Density of states near the Fermi level, Fermi velocity and maximum atomic spin moment for a set of crystals of space group C2/m

The density of states near the Fermi level, Fermi velocity and maximum atomic spin moment shown below were computed for 7 crystals of space group C2/m using PBEsol in VASP 6.6.1.

| crystal | DOS within 0.2 eV of the Fermi level (states/eV per atom) | mean Fermi velocity (×10⁵ m/s) | max. spin moment of an atom (μB) |
|---|---|---|---|
| NiAu | 1.19 | 2.30 | 0.34 |
| LiNiO2 | 0.36 | 1.54 | 0.71 |
| CoNi2Rh | 1.26 | 2.86 | 1.64 |
| CoNi3 | 1.21 | 2.62 | 1.69 |
| CoPt | 1.08 | 3.28 | 1.83 |
| Co2PdPt | 1.07 | 3.15 | 1.86 |
| FeAu3 | 0.70 | 4.01 | 2.97 |

In most cases, a crystal with a higher Fermi velocity than another also has a larger maximum atomic spin moment. Among the departures from this tendency is NiAu. Its Fermi velocity of 2.30 ×10⁵ m/s exceeds the 1.54 ×10⁵ m/s of LiNiO2, whereas its maximum atomic spin moment (0.34 μB) is smaller than the 0.71 μB found for LiNiO2. Of all entries, FeAu3 shows the largest maximum atomic spin moment and NiAu the smallest.